This table holds the calculated mean nearest-neighbour distance and work function of 12 films with (10-10) faces. The calculations were done in VASP at the PBE level.

| crystal | crystal structure | film | mean nearest-neighbour distance (Å) | work function (eV) |
|---|---|---|---|---|
| Lu(10-10) | hcp | 15.2 Å | 3.3635 | 3.5 |
| Zr2NbN3(10-10) | – | 8 Å, Nb at the surface | 2.2125 | 3.5 |
| Zr2TiN3(10-10) | P-3m1 | 11.0 Å | 2.1208 | 3.6 |
| HfTiC2(10-10) | R-3m | 4.6 Å | 2.0690 | 3.6 |
| InW2N3(10-10) | – | 8 Å, In at the surface | 2.0120 | 3.7 |
| TiS(10-10) | – | 8 Å, S at the surface | 2.3990 | 3.9 |
| Nb4W2C3(10-10) | – | 8 Å, W at the surface | 2.1322 | 4.1 |
| LiPt2Sn(10-10) | P6_3/mmc | 3.9 Å | 2.5984 | 4.5 |
| NiRu(10-10) | R-3m | 4.5 Å | 2.4687 | 4.7 |
| PtSb2(10-10) | P-3m1 | 3.5 Å | 2.6212 | 4.7 |
| WN(10-10) | wurtzite | 10.1 Å | 1.9971 | 4.8 |
| AgPt(10-10) | R-3m | 4.9 Å | 2.7050 | 5.2 |

The largest mean nearest-neighbour distance in the table belongs to Lu(10-10), with 3.3635 Å, and the smallest to WN(10-10), with 1.9971 Å. Knowing the work function of a crystal here does not tell you much about its mean nearest-neighbour distance.